Calculated density of states near the Fermi level and Fermi velocity for crystals of space group P4/mmm

For 9 crystals of space group P4/mmm, the density of states near the Fermi level and Fermi velocity were calculated with LDA in FLEUR MaX-R8.1 and are given in the table. The calculations were based on structures previously relaxed with r2SCAN. Values of the mean atomic mass derive from the formula rather than from the calculations.

```
crystal   mean atomic mass (u)  DOS within 0.2 eV of the Fermi level (states/eV per atom)  mean Fermi velocity (×10⁵ m/s)
InCu2Au                  109.7                                                        0.3                           11.36
HgPtTeSe                 150.6                                                        0.5                            8.81
CdPtTeSe                 128.5                                                        0.4                            8.77
TaNbCN                    75.0                                                        0.4                            8.58
ZrTaC2                    74.0                                                        0.3                            7.37
TaPt                     188.0                                                        0.6                            6.19
InNiCu2                   75.2                                                        0.5                            6.03
TaVRu2                   108.5                                                        1.0                            3.45
TiIn                      81.3                                                        0.9                            3.43
```

Crystals with a higher Fermi velocity tend to have a lower density of states near the Fermi level. An exception is HgPtTeSe: its Fermi velocity is higher than that of ZrTaC2 (8.81 ×10⁵ m/s against 7.37 ×10⁵ m/s), yet its density of states near the Fermi level is higher (0.5 states/eV per atom against 0.3 states/eV per atom). The Fermi velocity ranges from 3.43 ×10⁵ m/s for TiIn to 11.36 ×10⁵ m/s for InCu2Au.